The table lists work function, mean nearest-neighbour distance and surface energy for 7 films that contain silicon. I calculated every value with PBE, running CP2K.

```
crystal,crystal structure,film,work function (eV),mean nearest-neighbour distance (Å),surface energy (J/m²)
HfTiSi2(010),Pmn2_1,6.6 Å,2.825,2.49,2.6
MoSi2(0001),P6_222,6.6 Å,4.180,2.52,2.1
W2MoSi6(001),C222,13.2 Å,4.414,2.51,2.0
ZrHfSi2(100),P2_1/m,10.6 Å,3.753,2.62,1.8
NiPtSi(110),I-4m2,9.8 Å,4.999,2.37,1.5
TiIrSi2(010),P2_1/m,8.0 Å,4.884,2.43,1.4
NiSi2(111),fluorite,12.4 Å,4.488,2.34,1.0
```

Where the work function is larger, the surface energy tends to be lower. NiPtSi(110) and NiSi2(111) go the other way. The work function is 4.999 eV for NiPtSi(110) and 4.488 eV for NiSi2(111), so larger for NiPtSi(110), but the surface energy of NiPtSi(110) is higher, 1.5 J/m² against 1.0 J/m². Take W2MoSi6(001) and NiSi2(111). Their work function is almost equal (4.414 eV against 4.488 eV), while their surface energy differs clearly (2.0 J/m² against 1.0 J/m²). The largest work function belongs to NiPtSi(110) (4.999 eV), while HfTiSi2(010) has the smallest (2.825 eV).